The table lists volume per atom and minimum optical phonon frequency for 13 crystals of space group P6_3/mmc, calculated with PBEsol in SIESTA.

| crystal | volume per atom (Å³) | min. optical phonon at Γ (cm⁻¹) |
|---|---|---|
| CdWN2 | 11.4 | 37 |
| Ti3Ga | 15.8 | 135 |
| Sn2SN2 | 15.4 | -33 |
| GaAgO2 | 12.1 | 23 |
| TaSnS2 | 20.5 | 16 |
| SrAgP | 22.7 | 82 |
| Au | 17.3 | 25 |
| Zr2TeC | 17.8 | 93 |
| SrLiP | 21.7 | 97 |
| CdAuSn | 21.4 | 27 |
| ScAuSn | 20.3 | -61 |
| PbTe | 42.1 | 25 |
| MgSn3 | 25.3 | 28 |

No clear link between the minimum optical phonon frequency and the volume per atom appears here. The 5 crystals that contain tin have a mean minimum optical phonon frequency of -5 cm⁻¹, the others one of 65 cm⁻¹. The minimum optical phonon frequency ranges from -61 cm⁻¹ for ScAuSn to 135 cm⁻¹ for Ti3Ga. Frequencies listed as negative are imaginary, which shows that the structure is not stable in this form.